# Calculated density of states near the Fermi level and work function of films with (100) faces

Below are 13 films with (100) faces with their density of states near the Fermi level and work function. All values are calculated, with PBE in VASP 6.6.1.

```
crystal         crystal structure                     film  DOS within 0.2 eV of the Fermi level (states/eV per atom)  work function (eV)
HfSi(100)                       –  14 Å, Hf at the surface                                                       0.49                 2.8
CsO2(100)                  I4/mmm                   11.2 Å                                                       2.25                 3.7
NbW(100)                     Cmme                    9.7 Å                                                       1.17                 3.9
NbW2MoSi8(100)                  –   9 Å, Nb at the surface                                                       0.50                 4.0
SnBi(100)                   I-4m2                   15.5 Å                                                       0.53                 4.1
TiAl2Ni(100)               I4/mmm                    4.3 Å                                                       1.13                 4.2
WMoSi4(100)                     –   9 Å, Mo at the surface                                                       0.48                 4.3
TiPt(100)                    Pmma                    4.6 Å                                                       1.55                 4.5
PtGe2(100)                   Pnnm                    8.7 Å                                                       0.62                 4.8
WSiGe(100)                      –   8 Å, Ge at the surface                                                       0.55                 4.8
W2MoSi6(100)                 C2/m                    5.9 Å                                                       0.48                 4.9
NiPd(100)                    C2/m                    8.7 Å                                                       1.63                 5.0
RuWO4(100)                      –   10 Å, O at the surface                                                       0.64                 5.6
```

The work function and the density of states near the Fermi level do not appear to be related in any clear way here. For the crystals that contain silicon, 5 in all, the density of states near the Fermi level averages 0.50 states/eV per atom, while the others average 1.19 states/eV per atom.